# Films that contain silicon: density of states near the Fermi level and work function

The table lists density of states near the Fermi level and work function for 6 films that contain silicon, calculated with revPBE in VASP 6.6.1. Structures were relaxed beforehand with LDA.

| crystal | crystal structure | film | DOS within 0.2 eV of the Fermi level (states/eV per atom) | work function (eV) |
|---|---|---|---|---|
| TaW3Si3Ge2(100) | – | 12 Å, Ta at the surface | 0.4 | 3.44 |
| W3Si4Ge2(100) | – | 12 Å, Si at the surface | 0.4 | 4.56 |
| VW3Si3Ge2(100) | – | 12 Å, V at the surface | 0.5 | 3.67 |
| PtW3Si3Ge2(100) | – | 12 Å, Pt at the surface | 0.6 | 4.46 |
| ZrTiSi2(010) | P2_1/m | 3.7 Å | 0.7 | 3.91 |
| Ta2Si(101) | I4/mcm | 9.7 Å | 0.8 | 3.86 |

Sorting by density of states near the Fermi level leaves the work function without a clear pattern.